Calculated density and volume per atom of crystals of two elements

Calculated values (BEEF-vdW, VASP 6.6.1) of the density and volume per atom are tabulated for 18 crystals of two elements. The column of mean atomic mass was obtained from the formula alone.

```json
[
  {"crystal": "NiO (rock salt)", "density (g/cm³)": 6.5, "mean atomic mass (u)": 37.3, "volume per atom (Å³)": 9.6},
  {"crystal": "MgO2 (Pa-3)", "density (g/cm³)": 3.2, "mean atomic mass (u)": 18.8, "volume per atom (Å³)": 9.8},
  {"crystal": "BN (R3m)", "density (g/cm³)": 2.1, "mean atomic mass (u)": 12.4, "volume per atom (Å³)": 9.9},
  {"crystal": "WC (WC type)", "density (g/cm³)": 15.4, "mean atomic mass (u)": 97.9, "volume per atom (Å³)": 10.6},
  {"crystal": "HfO2 (rutile)", "density (g/cm³)": 9.1, "mean atomic mass (u)": 70.2, "volume per atom (Å³)": 12.7},
  {"crystal": "TaF3 (ReO3 type)", "density (g/cm³)": 5.5, "mean atomic mass (u)": 59.5, "volume per atom (Å³)": 17.9},
  {"crystal": "ScS (rock salt)", "density (g/cm³)": 3.6, "mean atomic mass (u)": 38.5, "volume per atom (Å³)": 17.9},
  {"crystal": "InPd (CsCl type)", "density (g/cm³)": 9.9, "mean atomic mass (u)": 110.6, "volume per atom (Å³)": 18.5},
  {"crystal": "ZnS (P6_3mc)", "density (g/cm³)": 3.9, "mean atomic mass (u)": 48.7, "volume per atom (Å³)": 20.5},
  {"crystal": "ZnS (wurtzite)", "density (g/cm³)": 3.9, "mean atomic mass (u)": 48.7, "volume per atom (Å³)": 20.5},
  {"crystal": "GaP (wurtzite)", "density (g/cm³)": 4.0, "mean atomic mass (u)": 50.3, "volume per atom (Å³)": 21.0},
  {"crystal": "CdS (rock salt)", "density (g/cm³)": 5.6, "mean atomic mass (u)": 72.2, "volume per atom (Å³)": 21.3},
  {"crystal": "TaSe2 (CdI2 type)", "density (g/cm³)": 7.9, "mean atomic mass (u)": 113.0, "volume per atom (Å³)": 23.7},
  {"crystal": "In2Au (antifluorite)", "density (g/cm³)": 9.0, "mean atomic mass (u)": 142.2, "volume per atom (Å³)": 26.4},
  {"crystal": "CdS (wurtzite)", "density (g/cm³)": 4.5, "mean atomic mass (u)": 72.2, "volume per atom (Å³)": 26.7},
  {"crystal": "Mg3Sb2 (P-3m1)", "density (g/cm³)": 3.9, "mean atomic mass (u)": 63.3, "volume per atom (Å³)": 26.9},
  {"crystal": "SnSe2 (CdI2 type)", "density (g/cm³)": 5.2, "mean atomic mass (u)": 92.2, "volume per atom (Å³)": 29.7},
  {"crystal": "BaS (rock salt)", "density (g/cm³)": 4.1, "mean atomic mass (u)": 84.7, "volume per atom (Å³)": 34.1}
]
```

Crystals with a higher mean atomic mass mostly have a higher density as well. An exception is Mg3Sb2: its mean atomic mass is higher than that of NiO (63.3 u against 37.3 u), yet its density is lower (3.9 g/cm³ against 6.5 g/cm³). Density is the mean atomic mass divided by the volume per atom. For Mg3Sb2 the volume per atom is 26.9 Å³, against 9.6 Å³ for NiO, which is why Mg3Sb2 is the less dense of the two in spite of its heavier atoms. Of all entries, the density is highest for WC, at 15.4 g/cm³, and lowest for BN, at 2.1 g/cm³.